Defect formation energy and maximum gap near the Fermi level of lithium interstitials

We begin with a table of 11 lithium interstitials and their defect formation energy and maximum gap near the Fermi level. The values come from calculations with PBEsol, carried out in Quantum ESPRESSO.

| crystal | crystal structure | defect | defect formation energy (eV) | max. gap near the Fermi level (eV) |
|---|---|---|---|---|
| MgZnO2 | R-3m | Li interstitial, +2.4% biaxial strain in the (0001) plane, cell of 29 atoms | 2.284 | 2.4 |
| MgAlGaO4 | R3m | Li interstitial, cell of 29 atoms | 1.286 | 2.7 |
| K2S | antifluorite | Li interstitial, cell of 25 atoms | 1.215 | 2.0 |
| ScAl2InN4 | P3m1 | Li interstitial, cell of 33 atoms | 1.177 | 1.7 |
| LaTaO4 | C2/c | Li interstitial, cell of 25 atoms | 0.790 | 3.8 |
| AlP | zinc blende | Li interstitial, cell of 33 atoms | 0.271 | 1.4 |
| Si2Ge | P3m1 | Li interstitial, cell of 25 atoms | 0.227 | 0.5 |
| Si | diamond | Li interstitial, cell of 33 atoms | 0.117 | 0.5 |
| TiSnPb2O6 | P4mm | Li interstitial, cell of 31 atoms | 0.037 | 2.1 |
| TiGeO4 | Cmmm | Li interstitial, cell of 25 atoms | -1.174 | 1.6 |
| Sn2SeS3 | Imm2 | Li interstitial, cell of 25 atoms | -1.875 | 0.3 |

If we compare the defect formation energy with the maximum gap near the Fermi level, we see a general tendency for a higher defect formation energy to come with a larger maximum gap near the Fermi level. The tendency is not without exceptions. Compare the Li interstitial in AlP with the Li interstitial in TiSnPb2O6: the defect formation energy of the Li interstitial in AlP, 0.271 eV, is higher than the 0.037 eV of the Li interstitial in TiSnPb2O6, and yet the maximum gap near the Fermi level of the Li interstitial in AlP, 1.4 eV, is smaller than that of the Li interstitial in TiSnPb2O6, 2.1 eV. On average, the maximum gap near the Fermi level is 2.5 eV for the 5 crystals that contain oxygen and 1.1 eV for the rest.

Each defect is neutral, and its energy is calculated for an exchange of atoms with the pure elements.